## Calculated densities of states near the Fermi level of crystals of space group Pmmm

This report covers 6 crystals of space group Pmmm. Their densities of states near the Fermi level were obtained from PBEsol calculations carried out in Quantum ESPRESSO 7.5 and are given in the following table. The mean atomic mass listed in the table is not a result of the calculations but follows directly from the chemical formula.

```
crystal,DOS within 0.2 eV of the Fermi level (states/eV per atom),mean atomic mass (u)
AlCuRe2,0.875,116
Mn2Ni4PdPt,0.977,81
Ti3WSi4,0.551,55
Ti3TaSi4,0.571,55
Ti2Nb2CN3,0.398,42
ZnAl6Pd,0.345,42
```

Crystals with a higher density of states near the Fermi level tend to have a higher mean atomic mass as well, although the relation is not strict. The comparison of Mn2Ni4PdPt with AlCuRe2 runs against this tendency. Although the density of states near the Fermi level of Mn2Ni4PdPt is higher, at 0.977 states/eV per atom compared with 0.875 states/eV per atom, its mean atomic mass of 81 u is lower than the 116 u of AlCuRe2. A distinction can be drawn between the 3 crystals that contain titanium, with a mean density of states near the Fermi level of 0.507 states/eV per atom, and the rest, with 0.732 states/eV per atom.